The values of density of states near the Fermi level, defect formation energy and maximum shift of a host atom shown here for 8 oxygen interstitials were obtained from calculations with PBEsol, run in VASP.

```
crystal,crystal structure,defect,DOS within 0.4 eV of the Fermi level (states/eV per atom),defect formation energy (eV),max. shift of a host atom (Å)
MoSiGe,I4mm,"O interstitial, cell of 28 atoms",0.179,0.28,0.22
ZnRu2Ge,P4/mmm,"O interstitial, cell of 33 atoms",0.731,-0.17,0.46
Ti5Ge3,P6_3/mcm,"O interstitial, cell of 33 atoms",0.695,-5.72,0.09
Cs2TaBr6,Fm-3m,"O interstitial, cell of 37 atoms",0.580,-2.54,0.86
Re2C,P6_3/mmc,"O interstitial, cell of 25 atoms",0.357,3.06,0.12
GaMo2C,P6_3/mmc,"O interstitial, cell of 33 atoms",0.547,-0.71,0.17
HfIr3,Cu3Au type,"O interstitial, cell of 33 atoms",0.634,0.49,0.14
LaC2,I4/mmm,"O interstitial, cell of 25 atoms",0.260,-2.71,0.32
```

Sorting the crystals by density of states near the Fermi level does not bring any clear order into their defect formation energies. Of all the entries, the O interstitial in ZnRu2Ge reaches the highest density of states near the Fermi level and the O interstitial in MoSiGe the lowest, with 0.731 states/eV per atom and 0.179 states/eV per atom respectively. Of the crystals in the table, 3 contain carbon. Their mean density of states near the Fermi level is 0.388 states/eV per atom, against 0.564 states/eV per atom for the others. The energies listed are those of neutral defects, where atoms are exchanged with the pure elements.